## Overview of density and mean nearest-neighbour distance in crystals of space group R-3

Values of density and mean nearest-neighbour distance were calculated for 18 crystals of space group R-3 using PET-OMAD-S in UPET 0.3.1 and are tabulated here. The mean atomic mass is computed from the formula and is not an output of the calculations.

| crystal | mean atomic mass (u) | density (g/cm³) | mean nearest-neighbour distance (Å) |
|---|---|---|---|
| Sb3Se8 | 91 | 5.95 | 2.5984 |
| MgSiSe3 | 58 | 4.59 | 2.4906 |
| La2WS6 | 73 | 5.35 | 2.4780 |
| Ti3Ni4 | 54 | 7.09 | 2.4174 |
| MgNi4S6 | 41 | 4.79 | 2.2946 |
| SrHfO3 | 63 | 7.20 | 2.1208 |
| HfPdO3 | 67 | 9.06 | 2.0713 |
| ZnSnO3 | 46 | 6.75 | 2.0293 |
| HfZnO3 | 58 | 8.52 | 2.0248 |
| In6WO12 | 56 | 7.53 | 2.0238 |
| AgNbO3 | 50 | 6.26 | 1.9983 |
| Li2NbBiO6 | 41 | 6.10 | 1.9714 |
| YAlO3 | 33 | 4.86 | 1.9680 |
| Li2MoGeO6 | 28 | 4.87 | 1.9061 |
| ZnGeO3 | 37 | 6.23 | 1.9023 |
| LiAsO3 | 26 | 4.41 | 1.8822 |
| ZnSiO3 | 28 | 5.21 | 1.8175 |
| CdPtH6 | 39 | 7.20 | 1.6947 |

Sb3Se8 shows the largest mean nearest-neighbour distance in the table (2.5984 Å). The smallest mean nearest-neighbour distance belongs to CdPtH6 (1.6947 Å). There is a positive tendency: where the mean nearest-neighbour distance is larger, the mean atomic mass is usually higher.

Compare MgNi4S6 and In6WO12: the mean nearest-neighbour distance is 2.2946 Å for MgNi4S6 and 2.0238 Å for In6WO12, so MgNi4S6 has the larger mean nearest-neighbour distance. Its mean atomic mass is nevertheless lower, at 41 u against 56 u. A further case concerns Li2MoGeO6 and CdPtH6. Here Li2MoGeO6 has the larger mean nearest-neighbour distance, 1.9061 Å against 1.6947 Å for CdPtH6, and its mean atomic mass (28 u) is still lower than that of CdPtH6 (39 u). Moving down the group in ZnSiO3 1.8175 Å, ZnGeO3 1.9023 Å, ZnSnO3 2.0293 Å, the mean nearest-neighbour distance grows steadily.